**Minimum optical phonon frequency and elastic constant C11 of crystals that contain lithium**

The following table holds calculated values. It gives the minimum optical phonon frequency and elastic constant C11 for 13 crystals that contain lithium. The calculations used MACE-MPA-0 in MACE 0.3.16.

| crystal | min. optical phonon at Γ (cm⁻¹) | C11 (GPa) |
|---|---|---|
| KLiTi4O8 (F-43m) | 115.7 | 153.9 |
| LiMg6InO8 (P4/mmm) | 139.4 | 255.6 |
| LiInPb2O6 (P-31m) | 47.4 | 215.9 |
| Li2CuSb (Heusler) | -51.8 | 37.9 |
| LiAgB2O4 (I-4) | 130.2 | 301.5 |
| LiSbSe2 (P3m1) | 57.0 | 34.4 |
| Li2LaAl3 (P6/mmm) | 92.0 | 101.8 |
| NaLiFe2As2 (P4mm) | 93.9 | 105.3 |
| Li9Si4 (P6_3/mmc) | 51.3 | 82.1 |
| Li2NbOsO6 (R-3) | 133.6 | 217.4 |
| LiAgBrCl (P4/mmm) | -165.5 | 44.8 |
| LiInTe2 (R3m) | 37.0 | 43.6 |
| Li2AlAuAs2 (R3m) | 40.9 | 90.1 |

The table shows a tendency. The elastic constant C11 mostly grows with the minimum optical phonon frequency. LiSbSe2 and LiAgBrCl form an exception. LiSbSe2 has the higher minimum optical phonon frequency of the two, with 57.0 cm⁻¹ against -165.5 cm⁻¹. Its elastic constant C11, however, is lower, with 34.4 GPa against 44.8 GPa. The minimum optical phonon frequency ranges from -165.5 cm⁻¹ for LiAgBrCl to 139.4 cm⁻¹ for LiMg6InO8. Of the crystals in the table, 5 contain oxygen. For these, the minimum optical phonon frequency averages 113.3 cm⁻¹. For the rest, it averages 19.4 cm⁻¹. By convention, the table reports an imaginary phonon frequency as a negative value. When such a value appears, the structure is not stable in this form.